We calculated the density and volume per atom of 15 crystals of space group Fm-3m. The method was PBE, and the program was VASP. The results are in the table. No calculation was needed for the mean atomic mass. The formula fixed it.

\begin{tabular}{lrrr}
\hline
crystal & density (g/cm³) & volume per atom (Å³) & mean atomic mass (u) \\
\hline
TiH4 & 2.00 & 8.6 & 10.38 \\
VBe3 & 3.44 & 9.4 & 19.49 \\
SnO3 & 7.06 & 9.8 & 41.68 \\
Si3B & 3.13 & 12.6 & 23.77 \\
Ba2MgWO6 & 6.96 & 13.8 & 57.88 \\
HfTi2B6 & 4.20 & 14.9 & 37.68 \\
WMo3 & 12.31 & 15.9 & 117.92 \\
SbS3 & 4.82 & 18.8 & 54.48 \\
Ge3Cl & 5.20 & 20.2 & 63.33 \\
CdTeF6 & 3.59 & 20.5 & 44.25 \\
LiSb7 & 6.70 & 26.6 & 107.41 \\
Na7Bi & 2.34 & 32.8 & 46.24 \\
CaLa3 & 4.93 & 38.5 & 114.20 \\
NaCaSe6 & 2.84 & 39.2 & 67.11 \\
K3Pb & 2.90 & 46.4 & 81.12 \\
\hline
\end{tabular}

K3Pb had the largest volume per atom in the table, 46.4 Å³. TiH4 had the smallest, 8.6 Å³. Mean atomic mass and volume per atom tended to rise together. A higher mean atomic mass usually came with a larger volume per atom. Compare WMo3 with Na7Bi. The mean atomic mass of WMo3 was 117.92 u, that of Na7Bi was 46.24 u. The volume per atom came to 15.9 Å³ and 32.8 Å³. So the volume per atom of WMo3 was smaller, against the tendency.